Consider 9 crystals of space group P4mm that contain oxygen. For each of them, band gap and lattice parameter c were calculated with AM05, using Quantum ESPRESSO, and the results are collected in the table.

```
crystal	band gap (eV)	c (Å)
SrTiO3	1.874	3.920
NaNbO3	1.699	4.057
PbZrO3	2.169	4.280
AgNbO3	1.434	4.052
LiNbO3	1.892	4.130
SnPbO3	1.073	4.144
KNbO3	1.565	4.110
BaTiO3	1.829	4.103
CsNbO3	1.602	6.152
```

The lattice parameter c ranges from 3.920 Å for SrTiO3 up to 6.152 Å for CsNbO3. For this set, knowing band gap tells us little about lattice parameter c. The series LiNbO3 4.130 Å, NaNbO3 4.057 Å, KNbO3 4.110 Å differs in one element only, taken from successive rows of one group. Its lattice parameter c follows no single direction.